For 6 antimony-doped crystals that contain tellurium, the substitution energy, distance to the site's neighbours, change in volume per atom and maximum gap near the Fermi level are given in the following table. The values were obtained from calculations with PBEsol in the unnamed code.

<table>
<tr><th>crystal</th><th>crystal structure</th><th>defect</th><th>substitution energy (eV)</th><th>mean distance to neighbours (Å)</th><th>change in volume (%)</th><th>max. gap near the Fermi level (eV)</th></tr>
<tr><td>Zn5TeSe2S2</td><td>Imm2</td><td>Sb-doped, cell of 30 atoms</td><td>2.564</td><td>2.5430</td><td>1.53</td><td>0.978</td></tr>
<tr><td>MgZnCd2Te4</td><td>Amm2</td><td>Sb-doped, cell of 32 atoms</td><td>1.732</td><td>2.7151</td><td>-0.11</td><td>0.807</td></tr>
<tr><td>MgHgTeSe</td><td>R3m</td><td>Sb-doped, cell of 28 atoms</td><td>2.221</td><td>2.7334</td><td>0.94</td><td>0.348</td></tr>
<tr><td>Pb7Te2S5</td><td>C2/m</td><td>Sb-doped, cell of 28 atoms</td><td>1.132</td><td>2.8737</td><td>-0.66</td><td>0.257</td></tr>
<tr><td>Zn4CdTe4Se</td><td>Imm2</td><td>Sb-doped, cell of 50 atoms</td><td>2.434</td><td>2.9468</td><td>0.86</td><td>0.967</td></tr>
<tr><td>Pb5Te2Se2S</td><td>R3m</td><td>Sb-doped, cell of 30 atoms</td><td>1.373</td><td>3.1038</td><td>-0.77</td><td>0.260</td></tr>
</table>

When the crystals are compared in pairs, the one with the higher substitution energy usually also has the larger change in volume per atom. Not all crystals follow the trend, as Sb-doped Zn4CdTe4Se and Sb-doped MgHgTeSe show. The substitution energy is higher for Sb-doped Zn4CdTe4Se (2.434 eV versus 2.221 eV), but the change in volume per atom of Sb-doped Zn4CdTe4Se, 0.86 %, is smaller than that of Sb-doped MgHgTeSe, 0.94 %. The change in volume per atom ranges from -0.77 % for Sb-doped Pb5Te2Se2S to 1.53 % for Sb-doped Zn5TeSe2S2. All defects considered here are neutral. Their energies refer to atoms exchanged with the pure elements.